Here you find 8 crystals of space group Pm that contain sulfur with their effective hole mass and density, each calculated with PBE+D3(BJ) in VASP.

<table>
<tr><th>crystal</th><th>hole mass (mₑ)</th><th>density (g/cm³)</th></tr>
<tr><td>Al4Te2SeS</td><td>0.5</td><td>3.683</td></tr>
<tr><td>Bi4S4BrCl3</td><td>0.7</td><td>6.198</td></tr>
<tr><td>Bi2Sb6Te6SeS5</td><td>0.3</td><td>6.368</td></tr>
<tr><td>Sb8SeS11</td><td>1.0</td><td>4.934</td></tr>
<tr><td>W4Te3S5</td><td>0.8</td><td>8.859</td></tr>
<tr><td>Mo4TeSeS6</td><td>0.9</td><td>5.902</td></tr>
<tr><td>Mo4Te6SeS</td><td>1.3</td><td>7.717</td></tr>
<tr><td>InBi2SbTe4S2</td><td>0.2</td><td>6.942</td></tr>
</table>

The effective hole mass and the density show no clear relation in this table. Averaged over the 5 crystals that contain selenium, the density comes to 5.721 g/cm³. The other crystals give a mean of 7.333 g/cm³. The density ranges from 3.683 g/cm³ for Al4Te2SeS up to 8.859 g/cm³ for W4Te3S5.